Zirconium interstitials in crystals that contain oxygen: gap between filled and empty levels and defect formation energy

The following table contains calculated values of gap between filled and empty levels and defect formation energy for 7 zirconium interstitials in crystals that contain oxygen. The calculations were carried out in VASP with PBEsol.

| crystal | crystal structure | defect | gap between filled and empty levels (eV) | defect formation energy (eV) |
|---|---|---|---|---|
| ZrHfSO3 | Pmm2 | Zr interstitial, cell of 25 atoms | 0.00 | 0.26 |
| ZrHf2TiO8 | Pm | Zr interstitial, cell of 25 atoms | 0.20 | 2.58 |
| Zr3TiO8 | I-42m | Zr interstitial, cell of 25 atoms | 0.34 | 1.69 |
| Zr3HfO8 | I-42m | Zr interstitial, cell of 25 atoms | 0.65 | 2.52 |
| ZrHfO4 | P-4m2 | Zr interstitial, cell of 25 atoms | 1.05 | 3.16 |
| ZrHf3O8 | P-4m2 | Zr interstitial, cell of 49 atoms | 1.09 | 3.04 |
| ZrO2 | P4_2/nmc | Zr interstitial, cell of 49 atoms | 1.19 | 13.21 |

The largest gap between filled and empty levels in the table is found for the Zr interstitial in ZrO2 (1.19 eV), and the smallest gap between filled and empty levels for the Zr interstitial in ZrHfSO3 (0.00 eV). When the crystals are compared in pairs, the one with the larger gap between filled and empty levels usually also has the higher defect formation energy. Not all crystals follow the trend, as the Zr interstitial in Zr3TiO8 and the Zr interstitial in ZrHf2TiO8 show. The gap between filled and empty levels is larger for the Zr interstitial in Zr3TiO8 (0.34 eV versus 0.20 eV), but the defect formation energy of the Zr interstitial in Zr3TiO8, 1.69 eV, is lower than that of the Zr interstitial in ZrHf2TiO8, 2.58 eV. Here the defects carry no charge. Atoms are taken from or given to the pure elements when the energies are calculated.